Listed here are 14 crystals that contain silver with their basal-plane Drude plasma energy, basal-plane phonon-limited resistivity at 300 K and density of states near the Fermi level, calculated at the PBEsol level using the unnamed plane-wave code.

| crystal | basal-plane Drude plasma energy (eV) | basal-plane phonon-limited resistivity at 300 K (μΩ cm) | DOS within 0.2 eV of the Fermi level (states/eV per atom) |
|---|---|---|---|
| AgO (P4_2/mmc) | 3.004 | 95 | 0.44 |
| Y3Zn2Ag (P4/mmm) | 3.362 | 54 | 0.95 |
| Al3Co2Ag (P4/mmm) | 4.191 | 12 | 0.52 |
| TiAl2Ag (I-4m2) | 4.198 | 34 | 0.76 |
| SrGa2Ag3 (P6/mmm) | 4.482 | 31 | 0.49 |
| Ag2O (CdI2 type) | 4.793 | 36 | 0.63 |
| SrAg2Ge2 (I4/mmm) | 4.918 | 15 | 0.30 |
| AgPt3 (I4/mmm) | 5.562 | 16 | 1.29 |
| AlCuAg2 (P3m1) | 7.252 | 7 | 0.28 |
| InAgAuSn (P3m1) | 7.508 | 9 | 0.33 |
| AgPt (R-3m) | 7.656 | 4 | 0.39 |
| In2Ag (I4/mcm) | 8.335 | 10 | 0.39 |
| Al3Ag (P-3m1) | 8.950 | 6 | 0.33 |
| Al4Ag (I4/m) | 9.027 | 7 | 0.36 |

The density of states near the Fermi level ranges from 0.28 states/eV per atom for AlCuAg2 to 1.29 states/eV per atom for AgPt3. The table shows a general trend of higher densities of states near the Fermi level in crystals with higher basal-plane phonon-limited resistivities at 300 K. AgO does not fit this tendency: its basal-plane phonon-limited resistivity at 300 K is higher than that of AgPt3 (95 μΩ cm against 16 μΩ cm), yet its density of states near the Fermi level is lower (0.44 states/eV per atom against 1.29 states/eV per atom). Another case I found runs against the trend as well. For SrAg2Ge2 the basal-plane phonon-limited resistivity at 300 K is 15 μΩ cm and for AgPt it is 4 μΩ cm, so SrAg2Ge2 has the higher basal-plane phonon-limited resistivity at 300 K. Even so, the density of states near the Fermi level of SrAg2Ge2, 0.30 states/eV per atom, is lower than that of AgPt, 0.39 states/eV per atom.